### Density, mean nearest-neighbour distance and lattice parameter c in crystals of space group P4/mbm that contain silicon

The table lists the calculated density, mean nearest-neighbour distance and lattice parameter c of 7 crystals of space group P4/mbm that contain silicon, obtained with SevenNet-0 in SevenNet 0.13.0.

| crystal | density (g/cm³) | mean nearest-neighbour distance (Å) | c (Å) |
|---|---|---|---|
| Sc2AlSi2 | 3.30 | 2.5648 | 4.04 |
| Ti2VSi2 | 4.63 | 2.4705 | 3.47 |
| La3Si2 | 5.61 | 2.9044 | 4.48 |
| Ti2TaSi2 | 7.19 | 2.5145 | 3.44 |
| Ti2WSi2 | 7.43 | 2.5084 | 3.44 |
| Th3Si2 | 9.76 | 2.8622 | 4.17 |
| Hf3Si2 | 10.82 | 2.6315 | 3.68 |

Crystals that contain titanium, 3 in number, average a lattice parameter c of 3.45 Å, the others 4.09 Å. The lattice parameter c broadly follows the mean nearest-neighbour distance: crystals whose mean nearest-neighbour distance is larger mostly have a larger lattice parameter c. The tendency does not hold for Ti2TaSi2 and Ti2VSi2: the mean nearest-neighbour distance of Ti2TaSi2 is larger (2.5145 Å against 2.4705 Å), while its lattice parameter c is smaller (3.44 Å against 3.47 Å).